## Films that contain silicon: computed density of states near the Fermi level and mean nearest-neighbour distance

The table lists density of states near the Fermi level and mean nearest-neighbour distance for 18 films that contain silicon, calculated at the PBE level with CP2K.

| crystal | crystal structure | film | DOS within 0.2 eV of the Fermi level (states/eV per atom) | mean nearest-neighbour distance (Å) |
|---|---|---|---|---|
| NiPdSi2(110) | P2_1/m | 8.6 Å | 0.4 | 2.29 |
| AlNi4Si3(100) | – | 10 Å, Al at the surface | 0.5 | 2.29 |
| Ni2SiGe(001) | P2_1 | 9.4 Å | 0.3 | 2.31 |
| NiIrSi2(010) | – | 12 Å, Ir at the surface | 0.4 | 2.33 |
| Ti3VSi2(100) | – | 10 Å, V at the surface | 1.0 | 2.33 |
| CoNiSiGe(100) | P2_1 | 13.5 Å | 0.6 | 2.34 |
| CoPtSi2(001) | P2_1 | 9.4 Å | 0.6 | 2.35 |
| RhSi(010) | P2_1/c | 9.2 Å | 0.3 | 2.40 |
| TiIrSi2(010) | P2_1/m | 6.0 Å | 0.7 | 2.43 |
| PdPtSi2(010) | Pmn2_1 | 11.1 Å | 0.3 | 2.43 |
| PdPtSi(100) | I-4m2 | 8.1 Å | 0.4 | 2.44 |
| TiVSi4(010) | Amm2 | 6.9 Å | 0.5 | 2.45 |
| Pt2Si(100) | I4/mmm | 9.9 Å | 0.4 | 2.47 |
| LaNiSi2(001) | Cmcm | 4.1 Å | 0.8 | 2.51 |
| ZrTiSi2(010) | P2_1/m | 3.7 Å | 0.7 | 2.54 |
| WSi2(101) | – | 9 Å, Si at the surface | 0.4 | 2.56 |
| TiWSi2(010) | – | 8 Å, W at the surface | 0.6 | 2.62 |
| CaSi2(11-20) | CdI2 type | 9.7 Å | 0.3 | 2.63 |

With mean nearest-neighbour distances of 2.43 Å and 2.44 Å, TiIrSi2(010) and PdPtSi(100) are almost alike in mean nearest-neighbour distance, yet their densities of states near the Fermi level differ clearly: 0.7 states/eV per atom against 0.4 states/eV per atom. Sorting by mean nearest-neighbour distance does not bring the densities of states near the Fermi level into any clear order.